**Distance to the site's neighbours, density of states near the Fermi level and change in volume per atom for a set of point defects in crystals that contain osmium**

For 10 point defects in crystals that contain osmium, the distance to the site's neighbours, density of states near the Fermi level and change in volume per atom were calculated with PBEsol using VASP. The results are given in the table.

```
crystal,crystal structure,defect,mean distance to neighbours (Å),DOS within 0.4 eV of the Fermi level (states/eV per atom),change in volume (%)
LiAgOs2O6,R32,"B-doped, cell of 40 atoms",2.0663,0.524,1.3
OsB2,Pmmn,"Mo-doped, cell of 24 atoms",2.2257,0.197,0.0
OsSe2,Pa-3,"Br-doped, cell of 24 atoms",2.5721,0.106,0.6
TaAlOs2,Heusler,"Ga-doped, cell of 32 atoms",2.6846,0.069,0.1
Os,hcp,"Ru-doped, cell of 36 atoms",2.6971,0.570,-0.1
OsMo3,Pm-3n,"Pt-doped, cell of 32 atoms",2.7877,0.976,0.1
TiOsP,P-62m,16.7% Nb,2.8941,0.588,0.7
ScOs2,P6_3/mmc,"Hf-doped, cell of 36 atoms",3.0600,0.900,0.0
LuOs2,P6_3/mmc,25% Ta,3.0731,0.906,-2.2
YOs2,P6_3/mmc,25% Ca,3.1323,0.940,-0.2
```

The highest density of states near the Fermi level in the table is found for Pt-doped OsMo3, with 0.976 states/eV per atom. The lowest density of states near the Fermi level is that of Ga-doped TaAlOs2, with 0.069 states/eV per atom. A larger distance to the site's neighbours is mostly accompanied by a higher density of states near the Fermi level in this table. Compared with B-doped LiAgOs2O6, Ga-doped TaAlOs2 has a larger distance to the site's neighbours (2.6846 Å against 2.0663 Å) and nevertheless a lower density of states near the Fermi level (0.069 states/eV per atom against 0.524 states/eV per atom). The distance to the site's neighbours is almost equal for Ga-doped TaAlOs2 and Ru-doped Os, at 2.6846 Å and 2.6971 Å. The density of states near the Fermi level, in contrast, is 0.069 states/eV per atom for Ga-doped TaAlOs2 and 0.570 states/eV per atom for Ru-doped Os.